**Table of maximum zone-centre phonon frequency without LO shift, lattice parameter a and lattice parameter b for crystals of space group P1 that contain nitrogen**

The table below lists maximum zone-centre phonon frequency without LO shift, lattice parameter a and lattice parameter b for 7 crystals of space group P1 that contain nitrogen. All values were calculated with MACE-MPA-0 in MACE 0.3.16.

| crystal | max. phonon at Γ, no LO shift (cm⁻¹) | a (Å) | b (Å) |
|---|---|---|---|
| HfSi2GeN4O2 | 904.94 | 5.18 | 5.5467 |
| Mg4SiGe3N8 | 780.33 | 5.55 | 5.5494 |
| ZrSi2GeN4O2 | 887.01 | 5.23 | 5.5496 |
| Si2GePbN4O2 | 889.89 | 5.19 | 5.5897 |
| ZrHf2Ge3N8 | 705.76 | 5.89 | 5.9211 |
| SiGe3Sn4N8 | 676.69 | 5.45 | 6.3530 |
| ZrHf2Sn3N8 | 696.68 | 6.60 | 6.6182 |

The maximum zone-centre phonon frequency without LO shift of HfSi2GeN4O2 is the highest here, 904.94 cm⁻¹. The maximum zone-centre phonon frequency without LO shift of SiGe3Sn4N8 is the lowest, 676.69 cm⁻¹. Lattice parameter b and maximum zone-centre phonon frequency without LO shift mostly move in opposite directions. Where the lattice parameter b is larger, the maximum zone-centre phonon frequency without LO shift is usually lower. Si2GePbN4O2 and Mg4SiGe3N8 go against this. Si2GePbN4O2 has the larger lattice parameter b, 5.5897 Å against 5.5494 Å. Yet its maximum zone-centre phonon frequency without LO shift is higher, 889.89 cm⁻¹ against 780.33 cm⁻¹. 3 crystals in the table contain oxygen. Their mean maximum zone-centre phonon frequency without LO shift is 893.95 cm⁻¹, against 714.87 cm⁻¹ for the others.